Calculations with PBE in Quantum ESPRESSO 7.5 gave the density of states near the Fermi level and net spin moment per atom listed here. The table holds 10 single layers.

```
crystal   DOS within 0.2 eV of the Fermi level (states/eV per atom)  net moment per atom (μB)
Fe2AsI                                                         0.60                       1.4
CoCuTeSe                                                       0.81                       0.7
VAsBr                                                          1.01                       0.3
VAsI                                                           1.41                       0.3
V2TeSeS2                                                       0.44                       0.3
V2SnS6                                                         0.71                       0.2
CoSb2Se4                                                       0.44                       0.2
CoSb2S4                                                        0.42                       0.2
VSnS4                                                          0.43                       0.1
VW2SeS5                                                        0.33                       0.1
```

VAsI has the highest density of states near the Fermi level, at 1.41 states/eV per atom. VW2SeS5 has the lowest, at 0.33 states/eV per atom. As a rule, a larger net spin moment per atom comes with a higher density of states near the Fermi level. The rule is not strict. Fe2AsI and VAsBr are one exception. The net spin moment per atom of Fe2AsI is larger (1.4 μB against 0.3 μB). But its density of states near the Fermi level is lower (0.60 states/eV per atom against 1.01 states/eV per atom). A further exception is V2TeSeS2 compared with V2SnS6. V2TeSeS2 has a larger net spin moment per atom (0.3 μB vs. 0.2 μB), but its density of states near the Fermi level is lower (0.44 states/eV per atom vs. 0.71 states/eV per atom).